The table lists the formation energy, density and maximum zone-centre phonon frequency without LO shift of 18 crystals of three elements, calculated with MACE-MPA-0+D3(BJ) in MACE 0.3.16. The mean atomic mass is not a calculated result but follows directly from the chemical formula.

```
crystal,structure,formation energy (eV/atom),density (g/cm³),mean atomic mass (u),"max. phonon at Γ, no LO shift (cm⁻¹)"
Al2GeO5,Pnma,-2.717,3.844,25.8,1027
Sc3TaO7,Cmmm,-3.376,5.459,38.9,907
Si3Ge3N8,R3,-0.641,4.664,29.6,902
ScAl3O6,R3,-3.342,3.981,22.2,726
ScGaO3,P3m1,-2.810,4.543,32.5,678
ZnSnO2,P2_1/m,-1.378,6.197,54.0,545
CsAuO,Cmcm,-0.838,6.218,115.3,499
ScAlSe3,P3m1,-1.270,4.260,61.8,438
Al3Ga5Se8,P3m1,-0.638,4.452,66.3,397
ZrPtS4,P3m1,-1.016,5.575,69.1,339
LaLuS3,P2_1/m,-2.190,5.523,82.0,336
AlCuBr4,C2/m,-1.011,4.605,68.4,334
In8As5P3,P2,-0.184,5.218,86.6,320
Hf2Se3S,Pm,-1.463,7.450,104.3,293
Sn4Se5S3,Cm,-0.461,5.498,80.5,285
Tl3BiCl6,Fm-3m,-1.146,4.702,103.5,275
As2Te2Se,R-3m,-0.061,6.094,96.8,217
BiSbTe2,P3m1,-0.164,7.319,146.5,168
```

Maximum zone-centre phonon frequency without LO shift and mean atomic mass broadly run against each other in this set, with a higher maximum zone-centre phonon frequency without LO shift usually matched by a lower mean atomic mass. CsAuO and Sn4Se5S3 run against this tendency. The maximum zone-centre phonon frequency without LO shift of CsAuO is higher (499 cm⁻¹ against 285 cm⁻¹), yet its mean atomic mass is higher (115.3 u against 80.5 u). Of all entries, the maximum zone-centre phonon frequency without LO shift is highest for Al2GeO5, at 1027 cm⁻¹, and lowest for BiSbTe2, at 168 cm⁻¹. For the 6 crystals that contain oxygen, the maximum zone-centre phonon frequency without LO shift averages 730 cm⁻¹. The remaining crystals average 359 cm⁻¹.